For this table we took 10 films with (110) faces and ran PBEsol calculations in GPAW to get their electron affinity and surface energy.

```
crystal,crystal structure,film,electron affinity (eV),surface energy (J/m²)
InAlN2(110),I-42d,6.6 Å,4.33,1.91
BaTe(110),rock salt,7.4 Å,2.76,0.60
MgZnHF3(110),Cmcm,9.0 Å,2.52,0.57
MgSe(110),zinc blende,8.4 Å,3.54,0.50
ZnTe(110),zinc blende,10.7 Å,3.44,0.35
InAgSe2(110),I-42d,10.7 Å,4.68,0.33
CaCl2(110),fluorite,9.4 Å,1.75,0.27
CsKSe(110),half-Heusler,14.2 Å,1.72,0.19
CsCl(110),CsCl type,5.7 Å,1.03,0.16
CsBr(110),CsCl type,9.0 Å,1.33,0.15
```

There was a rough trend: a higher surface energy tended to come with a larger electron affinity. Take BaTe(110) and InAgSe2(110). BaTe(110) had a higher surface energy (0.60 J/m² vs. 0.33 J/m²) but a smaller electron affinity (2.76 eV vs. 4.68 eV), which went against the trend. We saw the same thing again with MgZnHF3(110) and ZnTe(110). Of the two, MgZnHF3(110) had the higher surface energy (0.57 J/m² versus 0.35 J/m²), and still it had the smaller electron affinity, 2.52 eV versus 3.44 eV. The highest surface energy in the table belonged to InAlN2(110) (1.91 J/m²), and the lowest surface energy belonged to CsBr(110) (0.15 J/m²).